## Table of effective electron mass, mean nearest-neighbour distance, band gap and formation energy for crystals that contain gallium

Here we report calculated effective electron mass, mean nearest-neighbour distance, band gap and formation energy for 15 crystals that contain gallium. All values come from LDA calculations run in CP2K.

| crystal | structure | electron mass (mₑ) | mean nearest-neighbour distance (Å) | band gap (eV) | formation energy (eV/atom) |
|---|---|---|---|---|---|
| ScAl2GaO6 | R3 | 0.48 | 1.88 | 4.6 | -3.175 |
| Ga3AlN4 | Cm | 0.22 | 1.91 | 2.5 | -1.047 |
| AlGa5N6 | P31m | 0.21 | 1.91 | 2.4 | -0.969 |
| ScAlGaN3 | Cm | 0.29 | 1.92 | 3.1 | -1.477 |
| ScGaO3 | C2/m | 1.08 | 1.94 | 4.0 | -2.957 |
| YScGaN3 | Cm | 0.33 | 2.03 | 1.8 | -1.520 |
| YScGa2N4 | Cm | 0.39 | 2.09 | 1.3 | -1.228 |
| Ga2CuPS2 | I-4m2 | 0.10 | 2.28 | 0.4 | -0.616 |
| Ga3InP4 | R3m | 0.11 | 2.36 | 0.9 | -0.349 |
| Al2Ga4As3P3 | Cm | 0.11 | 2.37 | 1.1 | -0.425 |
| Al2GaIn3P6 | P3m1 | 0.13 | 2.41 | 0.8 | -0.362 |
| Ga2Se5 | C2/m | 0.17 | 2.42 | 0.9 | -0.386 |
| AlGa4InAs6 | Cm | 0.03 | 2.44 | 0.5 | -0.330 |
| AlGaInAs3 | Imm2 | 0.04 | 2.47 | 0.5 | -0.330 |
| AlGaAg2Te4 | I-4 | 0.07 | 2.64 | 0.7 | -0.273 |

The effective electron mass is largest for ScGaO3 (1.08 mₑ) and smallest for AlGa4InAs6 (0.03 mₑ). On the whole, the formation energy falls as the effective electron mass rises. One departure concerns Al2GaIn3P6 and Ga2CuPS2. With 0.13 mₑ, Al2GaIn3P6 has a larger effective electron mass than Ga2CuPS2 with 0.10 mₑ, but its formation energy is higher: -0.362 eV/atom compared with -0.616 eV/atom.